## Distance to the site's neighbours and density of states near the Fermi level of point defects in crystals that contain tellurium

Calculated values of the distance to the site's neighbours and density of states near the Fermi level are reported for 8 point defects in crystals that contain tellurium. All calculations were performed with VASP 6.6.1 at the PBE+D3(BJ) level.

\begin{tabular}{lrrrr}
\hline
crystal & crystal structure & defect & mean distance to neighbours (Å) & DOS within 0.4 eV of the Fermi level (states/eV per atom) \\
\hline
NbTeSe & P3m1 & 25\% Sb & 2.9072 & 0.77 \\
WTe2 & Pmn2\_1 & 6.25\% I & 2.8542 & 0.28 \\
Hf4Te3Se3S2 & P3m1 & Sb-doped, cell of 36 atoms & 2.8347 & 0.27 \\
MoTe2 & P2\_1/m & 12.5\% Sb & 2.7394 & 0.37 \\
PtTe2 & CdI2 type & 5.56\% Sb & 2.7000 & 0.36 \\
PtTe & R-3m & Pd-doped, cell of 28 atoms & 2.6644 & 0.46 \\
Pt5Te2Se7S & Cm & 14.3\% Cl & 2.6007 & 0.35 \\
Pt3Te2Se4 & P3m1 & S-doped, cell of 36 atoms & 2.4575 & 0.30 \\
\hline
\end{tabular}

The highest density of states near the Fermi level is found for NbTeSe with 25% Sb (0.77 states/eV per atom), the lowest for Sb-doped Hf4Te3Se3S2 (0.27 states/eV per atom). For the crystals considered here, distance to the site's neighbours and density of states near the Fermi level vary largely independently of each other.